For each of 14 crystals that contain tellurium, the table gives the mean nearest-neighbour distance and density as calculated with PET-MAD-S 1.6 in UPET.

| crystal | mean nearest-neighbour distance (Å) | density (g/cm³) |
|---|---|---|
| Zn5TeS4 (I-4m2) | 2.378 | 4.6 |
| MgCdTeS (P3m1) | 2.561 | 4.2 |
| ZnCdTeSe (Cm) | 2.573 | 5.6 |
| MgCd2Te2S (Imm2) | 2.626 | 4.8 |
| MgZn7Te8 (Pm) | 2.652 | 5.4 |
| MgZnTe2 (Pmc2_1) | 2.685 | 4.6 |
| In2Ag2Te3Se (Pm) | 2.699 | 5.8 |
| ZnPtTeSe (P4/mmm) | 2.721 | 9.5 |
| Cd4Te3Se (R3m) | 2.769 | 5.6 |
| MgPdTe4 (P2_1/c) | 2.796 | 6.5 |
| InGe4Bi3Te10 (Pm) | 2.835 | 6.5 |
| Cd2TeSe (C2/m) | 2.842 | 7.0 |
| GaIn3Te4 (I-42m) | 2.899 | 6.0 |
| SnPb4Te5 (I4/mmm) | 3.239 | 7.6 |

Of the crystals listed, ZnPtTeSe has the highest density (9.5 g/cm³) and MgCdTeS the lowest (4.2 g/cm³). Crystals with a higher density tend to have a larger mean nearest-neighbour distance. An exception is ZnPtTeSe: its density is higher than that of GaIn3Te4 (9.5 g/cm³ against 6.0 g/cm³), yet its mean nearest-neighbour distance is smaller (2.721 Å against 2.899 Å). The 3 crystals that contain sulfur have a mean density of 4.5 g/cm³, the remaining ones 6.4 g/cm³.